## Lattice parameter a and formation energy of crystals of space group P4/nmm that contain nitrogen

Below are MACE-MPA-0 values of lattice parameter a and formation energy for 13 crystals of space group P4/nmm that contain nitrogen, obtained with MACE 0.3.16.

| crystal | a (Å) | formation energy (eV/atom) |
|---|---|---|
| RuWN | 2.799 | -0.1217 |
| CrWN | 2.962 | -0.2216 |
| NbCr2WN2 | 3.030 | -0.5070 |
| ZrInN2 | 3.285 | -0.6502 |
| NbCrN | 3.074 | -0.7573 |
| HfGeN2 | 3.032 | -0.7994 |
| TaCrN | 3.035 | -0.8087 |
| HfTaN | 3.083 | -0.8121 |
| TiTaN | 3.138 | -0.8525 |
| CaNiBN | 3.512 | -0.9077 |
| LuN | 4.113 | -1.3320 |
| SrTiN2 | 3.911 | -1.4180 |
| ZrHfN2 | 3.234 | -1.7816 |

The formation energy ranges from -1.7816 eV/atom for ZrHfN2 to -0.1217 eV/atom for RuWN. Lattice parameter a and formation energy tend to move in opposite directions across the table. ZrInN2 and TaCrN run against this trend. The lattice parameter a of ZrInN2 is larger (3.285 Å against 3.035 Å), but its formation energy is higher (-0.6502 eV/atom against -0.8087 eV/atom). A further exception is CaNiBN: its lattice parameter a is larger than that of ZrHfN2 (3.512 Å vs. 3.234 Å), yet its formation energy is higher (-0.9077 eV/atom vs. -1.7816 eV/atom). For ZrInN2 and ZrHfN2, the lattice parameters a are close (3.285 Å, 3.234 Å), the formation energies distinctly apart (-0.6502 eV/atom, -1.7816 eV/atom). A mean formation energy of -0.2834 eV/atom holds for the 3 crystals that contain tungsten, compared with -1.0119 eV/atom for the others.